## Results for crystals that contain lead: electronic permittivity, transverse speed of sound and effective electron mass

The following 9 crystals that contain lead are shown with electronic permittivity, transverse speed of sound and effective electron mass. The calculations used PBEsol and were run in the unnamed plane-wave code. The mean atomic mass was not calculated with the other values. It is taken from the formula.

\begin{tabular}{lrrrrr}
\hline
crystal & structure & mean atomic mass (u) & electronic relative permittivity & transverse speed of sound (km/s) & electron mass (mₑ) \\
\hline
Si3Ge2PbC6 & P31m & 42 & 8.6 & 4.913 & 0.40 \\
TiZn2PbO6 & R3 & 48 & 6.7 & 2.928 & 0.38 \\
CaTi2PbO6 & P4mm & 44 & 6.3 & 2.862 & 0.71 \\
BaZr2PbO6 & Fm-3m & 62 & 6.0 & 3.540 & 0.37 \\
Ba3Zr2PbO9 & P-3m1 & 63 & 5.1 & 3.463 & 0.64 \\
MgPb2Br6 & P-31m & 102 & 5.0 & 1.448 & 0.35 \\
CaPbO3 & R-3 & 59 & 4.9 & 2.595 & 0.35 \\
CsRb3Pb4Br12 & Pm & 109 & 4.1 & 1.184 & 0.59 \\
BaSrPbF6 & P3m1 & 61 & 2.7 & 2.151 & 0.71 \\
\hline
\end{tabular}

Most pairs of crystals follow one pattern. The one with the higher transverse speed of sound also has the higher electronic permittivity. An exception is BaZr2PbO6. It has a higher transverse speed of sound than TiZn2PbO6 (3.540 km/s and 2.928 km/s), yet a lower electronic permittivity (6.0 and 6.7). The transverse speed of sound ranges from 1.184 km/s for CsRb3Pb4Br12 to 4.913 km/s for Si3Ge2PbC6.

Calculations of this kind do not show whether all of these crystals can be made. Some exist only on paper.